The table below lists the maximum atomic spin moment and change in volume per atom of 15 point defects in crystals that contain sulfur, all calculated with r2SCAN+D3(BJ) in VASP.

| crystal | crystal structure | defect | max. spin moment of an atom (μB) | change in volume (%) |
|---|---|---|---|---|
| WMoSeS3 | Cm | Fe-doped, cell of 24 atoms | 2.38 | -0.2 |
| WS2 | P6_3/mmc | Co-doped, cell of 24 atoms | 1.97 | -0.1 |
| WMoSe2S2 | P-6m2 | 11.1% Fe | 1.86 | -0.2 |
| PtS2 | CdI2 type | 16.7% V | 1.52 | -1.0 |
| VS2 | P6_3/mmc | Ta-doped, cell of 24 atoms | 1.14 | 2.1 |
| VMoS4 | P-6m2 | Al-doped, cell of 24 atoms | 0.92 | 0.7 |
| BiSBr | Pnma | Se-doped, cell of 24 atoms | 0.49 | -0.3 |
| GaInSeS | R3m | N-doped, cell of 32 atoms | 0.46 | -1.9 |
| SnS2 | CdI2 type | Ta-doped, cell of 27 atoms | 0.40 | -0.5 |
| SbSI | Pnma | Se-doped, cell of 24 atoms | 0.40 | -1.3 |
| HgS | P3_221 | Bi-doped, cell of 24 atoms | 0.32 | 4.0 |
| Sn4SeS7 | P3m1 | As-doped, cell of 36 atoms | 0.29 | -0.1 |
| Sn3Se4S2 | P-3m1 | 12.5% P | 0.28 | -0.4 |
| GaS | P6_3/mmc | As-doped, cell of 32 atoms | 0.20 | 0.4 |
| HfSeS | P-3m1 | Ge-doped, cell of 24 atoms | 0.00 | -1.2 |

Knowing the maximum atomic spin moment of a crystal in this table tells us little about its change in volume per atom. The mean maximum atomic spin moment is 2.07 μB for the 3 crystals that contain tungsten and 0.54 μB for all the others. The maximum atomic spin moment is largest for Fe-doped WMoSeS3, at 2.38 μB, and smallest for Ge-doped HfSeS, at 0.00 μB.